# Computed ionisation energy, electron affinity and band gap for a set of films with (001) faces that contain oxygen

The following table reports the ionisation energy, electron affinity and band gap of 7 films with (001) faces that contain oxygen. All values were computed at the PBEsol level with VASP. Prior to these calculations, the geometries were relaxed with PBE.

| crystal | crystal structure | film | ionisation energy (eV) | electron affinity (eV) | band gap (eV) |
|---|---|---|---|---|---|
| ZrO2(001) | P2_1/c | 5.3 Å | 7.090 | 3.2 | 3.886 |
| HfTiO4(001) | P2/c | 10.2 Å | 6.817 | 4.1 | 2.758 |
| HfGeO4(001) | I4_1/a | 10.6 Å | 7.598 | 4.2 | 3.397 |
| TiO2(001) | C2/m | 6.3 Å | 6.934 | 4.5 | 2.459 |
| SiGeO4(001) | P2_1/c | 9.4 Å | 7.192 | 4.7 | 2.478 |
| Ti3Se2O4(001) | – | 7 Å, Se at the surface | 6.202 | 5.6 | 0.607 |
| Ti3S2O4(001) | – | 7 Å, S at the surface | 6.902 | 5.9 | 1.051 |

Crystals with a larger band gap tend to have a smaller electron affinity. One departure from the trend involves HfGeO4(001) and HfTiO4(001): HfGeO4(001) has the larger band gap of the two (3.397 eV versus 2.758 eV) but the larger electron affinity (4.2 eV versus 4.1 eV). Of all entries, Ti3S2O4(001) shows the largest electron affinity, 5.9 eV, and ZrO2(001) the smallest, 3.2 eV. The mean electron affinity is 5.0 eV for the 4 crystals that contain titanium and 4.0 eV for the rest of the set.